Maximum atomic spin moment and gap between filled and empty levels of point defects in crystals that contain indium from calculation

The following table gives calculated values of maximum atomic spin moment and gap between filled and empty levels for 8 point defects in crystals that contain indium. The calculations were carried out in VASP at the r2SCAN level. The structures used here were not relaxed in the present calculations but had previously been relaxed with PBEsol.

```
crystal,crystal structure,defect,max. spin moment of an atom (μB),gap between filled and empty levels (eV)
Mg2Ga3InO8,R-3m,"Mg vacancy, cell of 27 atoms",0.441,0.017
InPS4,C2,"25% As, +0.75% biaxial strain in the (100) plane",0.374,0.368
Al2GaInO6,R3,"Sn-doped, cell of 40 atoms",0.306,0.000
Al3InN4,P3m1,"Ti-doped, cell of 32 atoms",0.262,0.000
YIn2N3,P-3m1,"Y vacancy, cell of 23 atoms",0.256,0.000
Al3Ga2InP6,Cm,"Ga vacancy (site 2 of 2), cell of 23 atoms",0.202,0.233
Al2In3AsP4,Cm,"Pb-doped, cell of 30 atoms",0.097,0.125
GaIn3As2P2,Amm2,"As-on-In antisite (site 1 of 2), cell of 32 atoms",0.000,0.000
```

The 4 crystals that contain phosphorus have a mean gap between filled and empty levels of 0.181 eV, while the remaining crystals average 0.004 eV. In the present set, the maximum atomic spin moment varies without any clear dependence on the gap between filled and empty levels.